# Point defects in crystals that contain nickel and their calculated outward shift of the neighbours, maximum shift of a host atom, density of states near the Fermi level and defect formation energy

The table below lists the outward shift of the neighbours, maximum shift of a host atom, density of states near the Fermi level and defect formation energy of 20 point defects in crystals that contain nickel, all of which were calculated with r2SCAN in the unnamed code.

| crystal | crystal structure | defect | mean outward shift of neighbours (Å) | max. shift of a host atom (Å) | DOS within 0.4 eV of the Fermi level (states/eV per atom) | defect formation energy (eV) |
|---|---|---|---|---|---|---|
| NiMoP2 | P6_3/mmc | Mo-on-P antisite, cell of 32 atoms | 0.16 | 0.25 | 0.34 | 3.9 |
| Ni3W2Si | P6_3/mmc | W vacancy, cell of 35 atoms | -0.01 | 0.06 | 0.85 | 3.1 |
| CoNi3Si8 | P4/mmm | Ni vacancy (site 1 of 2), cell of 47 atoms | -0.10 | 0.14 | 0.19 | 2.7 |
| VNi2 | Immm | V vacancy, cell of 26 atoms | -0.04 | 0.20 | 0.92 | 2.1 |
| Mn3Co2Ni7 | P2/m | Ni vacancy (site 5 of 5), cell of 23 atoms | -0.01 | 0.10 | 0.71 | 2.0 |
| FeNi | P4/mmm | Ni vacancy, cell of 31 atoms | -0.02 | 0.03 | 0.63 | 1.9 |
| NiRu | R-3m | Ni vacancy, cell of 31 atoms | -0.01 | 0.02 | 1.30 | 1.8 |
| NiSbSe | P2_13 | Sb vacancy, cell of 23 atoms | 0.09 | 0.14 | 0.52 | 1.6 |
| Ni3S4 | Fd-3m | Ni vacancy (4-fold site), cell of 27 atoms | 0.06 | 0.06 | 0.53 | 1.5 |
| AlNi | R-3m | Al vacancy, cell of 31 atoms | -0.03 | 0.06 | 0.52 | 1.3 |
| CoNi3MoSi7 | R3m | Mo-on-Si antisite (site 7 of 7), cell of 36 atoms | 0.09 | 0.10 | 0.44 | 1.3 |
| LiNiP2O7 | C2 | O vacancy (site 3 of 4), cell of 32 atoms | 0.92 | 0.92 | 0.15 | 1.0 |
| GaNi7P2 | I4/mmm | Ni vacancy (12-fold site), cell of 49 atoms | -0.01 | 0.03 | 0.51 | 0.9 |
| CoNiPt2Si4 | Pm | Co-on-Pt antisite (next to 2 Co, 2 Pt and 6 Si), cell of 32 atoms | -0.07 | 0.15 | 0.26 | 0.7 |
| CaAl2Ni3 | P6/mmm | Al-on-Ni antisite, cell of 36 atoms | 0.03 | 0.14 | 0.45 | 0.6 |
| Ni2Cu7 | P-31m | Ni-on-Cu antisite (next to 6 Cu and 6 Ni), cell of 27 atoms | -0.01 | 0.02 | 0.58 | 0.1 |
| ZnNi2Ge | Heusler | Ni-on-Zn antisite, cell of 32 atoms | 0.01 | 0.05 | 0.49 | 0.0 |
| NiPtIr2Si4 | Pm | Ir-on-Pt antisite, cell of 32 atoms | -0.02 | 0.07 | 0.21 | 0.0 |
| FeNi4Pd2Pt | P4mm | Fe-on-Ni antisite (next to 4 Ni, 4 Pd and 4 Pt), cell of 32 atoms | 0.01 | 0.03 | 0.87 | -0.4 |
| Ni5Pt2IrSi8 | Pm | Pt-on-Ni antisite (site 2 of 5), cell of 32 atoms | 0.07 | 0.16 | 0.25 | -0.4 |

Within the table, the O vacancy in LiNiP2O7 has the largest outward shift of the neighbours, at 0.92 Å, while the Ni vacancy in CoNi3Si8 has the smallest, at -0.10 Å. Sorting the crystals by outward shift of the neighbours does not bring their maximum shift of a host atom into any recognizable order. The mean outward shift of the neighbours amounts to 0.36 Å among the 3 crystals that contain phosphorus and to 0.00 Å among the remaining ones. The defects are neutral, and their energies refer to atoms exchanged with the pure elements.